For each of 14 gallium vacancies, the table gives maximum atomic spin moment and gap between filled and empty levels. These are PBE results obtained with GPAW 26.7.0.

<table>
<tr><th>crystal</th><th>crystal structure</th><th>defect</th><th>max. spin moment of an atom (μB)</th><th>gap between filled and empty levels (eV)</th></tr>
<tr><td>GaF3</td><td>R-3c</td><td>Ga vacancy, cell of 31 atoms</td><td>0.37</td><td>0.49</td></tr>
<tr><td>AlGaS3</td><td>C2/m</td><td>Ga vacancy, cell of 29 atoms</td><td>0.27</td><td>0.14</td></tr>
<tr><td>Ga2SeS</td><td>–</td><td>Ga vacancy (next to 1 Ga and 3 Se), sheet, cell of 35 atoms</td><td>0.14</td><td>0.13</td></tr>
<tr><td>Ga2S3</td><td>Cc</td><td>Ga vacancy (site 1 of 2), cell of 29 atoms</td><td>0.18</td><td>0.13</td></tr>
<tr><td>Ga2CdS4</td><td>I-4</td><td>Ga vacancy (site 2 of 2), cell of 34 atoms</td><td>0.32</td><td>0.11</td></tr>
<tr><td>AlGa5Se6</td><td>–</td><td>Ga vacancy (site 3 of 3), sheet, cell of 35 atoms</td><td>0.11</td><td>0.07</td></tr>
<tr><td>Al3Ga2InTe6</td><td>–</td><td>Ga vacancy, sheet, cell of 35 atoms</td><td>0.09</td><td>0.06</td></tr>
<tr><td>CsGaS2</td><td>C2/c</td><td>Ga vacancy, cell of 31 atoms</td><td>0.20</td><td>0.04</td></tr>
<tr><td>GaSb</td><td>zinc blende</td><td>Ga vacancy, cell of 31 atoms</td><td>0.05</td><td>0.00</td></tr>
<tr><td>GaTe</td><td>–</td><td>Ga vacancy, sheet, cell of 35 atoms</td><td>0.12</td><td>0.00</td></tr>
<tr><td>AlGa3InAs5</td><td>R3m</td><td>Ga vacancy (site 3 of 3), cell of 29 atoms</td><td>0.10</td><td>0.00</td></tr>
<tr><td>NbGaC2</td><td>P6_3mc</td><td>Ga vacancy, cell of 31 atoms</td><td>0.12</td><td>0.00</td></tr>
<tr><td>GaInSe2</td><td>–</td><td>Ga vacancy, sheet, cell of 31 atoms</td><td>0.03</td><td>0.00</td></tr>
<tr><td>Ga3InSb2As2</td><td>P3m1</td><td>Ga vacancy (site 2 of 3), +1.6% biaxial strain in the (0001) plane, cell of 31 atoms</td><td>0.06</td><td>0.00</td></tr>
</table>

The table shows a tendency toward a larger gap between filled and empty levels in crystals with a larger maximum atomic spin moment. The Ga vacancy in GaTe and the Ga vacancy in Al3Ga2InTe6 depart from this. The maximum atomic spin moment of the Ga vacancy in GaTe is larger (0.12 μB against 0.09 μB), but its gap between filled and empty levels is smaller (0.00 eV against 0.06 eV). Compared with the Ga vacancy in Ga2SeS, the Ga vacancy in CsGaS2 too has the larger maximum atomic spin moment (0.20 μB against 0.14 μB) but a gap between filled and empty levels that is smaller (0.04 eV against 0.13 eV). Maximum atomic spin moment: maximum 0.37 μB (the Ga vacancy in GaF3), minimum 0.03 μB (the Ga vacancy in GaInSe2). The mean maximum atomic spin moment is 0.07 μB among the 4 crystals that contain indium and 0.19 μB among the others.